The table below lists the electron affinity, ionisation energy and band gap of 11 films with (11-20) faces, all calculated with MS2 in VASP. Before these calculations, the crystal structures had been relaxed with PBEsol.

```
crystal            crystal structure             film  electron affinity (eV)  ionisation energy (eV)  band gap (eV)
AlGaO3(11-20)                    R-3            9.8 Å                   4.637                   7.226           2.59
MgAlGaO4(11-20)                  R3m            6.3 Å                   3.418                   6.293           2.88
AlSb(11-20)                 wurtzite           10.9 Å                   3.871                   5.226           1.35
In3SbAsP(11-20)                 P3m1            4.3 Å                   3.617                   5.182           1.56
InAlSb2(11-20)                   R3m            4.5 Å                   3.708                   5.147           1.44
AlGaPN(11-20)                   P3m1            8.6 Å                   3.709                   5.131           1.42
BaTiSe3(11-20)                  P3m1            6.8 Å                   3.612                   5.104           1.49
MgGeN2(11-20)                   P3m1            9.6 Å                   3.935                   4.914           0.98
SiGe(11-20)                     P3m1  7.9 Å, H-capped                   3.294                   4.882           1.59
GePb4Te4Se(11-20)                R3m            8.8 Å                   3.952                   4.774           0.82
TiSiC2(11-20)                    R3m            9.5 Å                   3.336                   4.277           0.94
```

As a rule, band gap and ionisation energy rise together in this table. SiGe(11-20) and AlSb(11-20) go against this tendency. SiGe(11-20) has the larger band gap (1.59 eV against 1.35 eV), yet its ionisation energy is lower than that of AlSb(11-20): 4.882 eV compared with 5.226 eV. MgAlGaO4(11-20) tops the list for band gap with 2.88 eV, while GePb4Te4Se(11-20) comes last with 0.82 eV. Split the table in two. The 3 crystals that contain gallium average 2.30 eV in band gap, the remainder 1.27 eV.